## Calculated minimum direct gaps of crystals of three elements

For 9 crystals of three elements, CP2K calculations at the PBE level give the minimum direct gaps shown below. Structures were relaxed beforehand with LDA. Mean atomic masses are fixed by the formulas and need no calculation.

| crystal | mean atomic mass (u) | minimum direct gap (eV) |
|---|---|---|
| IrSbS (Pmn2_1) | 115.35 | 0.9 |
| Zr3HfSe8 (P-4m2) | 90.33 | 0.3 |
| K2Ge2Se5 (C2/c) | 68.70 | 1.2 |
| Cs2HfF6 (P-3m1) | 62.03 | 7.9 |
| ZrHfO4 (P2_1) | 55.62 | 3.9 |
| SiGe5N8 (I-4) | 35.95 | 2.6 |
| MgZn2O3 (P3m1) | 33.84 | 1.3 |
| ZrSiO4 (I4_1/amd) | 30.55 | 5.1 |
| CaSiO3 (Pnma) | 23.23 | 4.6 |

Minimum direct gap ranges from 0.3 eV for Zr3HfSe8 to 7.9 eV for Cs2HfF6. A larger minimum direct gap tends to go with a lower mean atomic mass. Cs2HfF6 and MgZn2O3 break the pattern. The minimum direct gap of Cs2HfF6 is larger (7.9 eV against 1.3 eV), but its mean atomic mass is higher (62.03 u against 33.84 u).